Crystals that contain cobalt: density and mean nearest-neighbour distance

Below are 10 crystals that contain cobalt with their density and mean nearest-neighbour distance. I computed every value in SIESTA at the vdW-DF-C09 level.

```
crystal          structure  density (g/cm³)  mean nearest-neighbour distance (Å)
Co3NiSi8             Pm-3m              5.0                                2.317
VCoO4                 Cmmm              5.3                                1.867
SrCoO3    cubic perovskite              6.0                                2.048
LaCo2P2             I4/mmm              6.8                                2.390
CoTe2            CdI2 type              7.8                                2.554
ZrCo2Sn            Heusler              9.0                                2.694
Co2NiPd               Pmm2             10.1                                2.478
CoCuSnBi              P3m1             10.1                                2.559
CoPt             CsCl type             15.9                                2.582
CoPt                  R-3m             16.1                                2.626
```

I see a tendency for crystals with a higher density to have a larger mean nearest-neighbour distance too, with some exceptions. CoPt (CsCl type) has a higher density than ZrCo2Sn (15.9 g/cm³ against 9.0 g/cm³), yet its mean nearest-neighbour distance is smaller (2.582 Å against 2.694 Å). I find the largest mean nearest-neighbour distance for ZrCo2Sn (2.694 Å) and the smallest mean nearest-neighbour distance for VCoO4 (1.867 Å).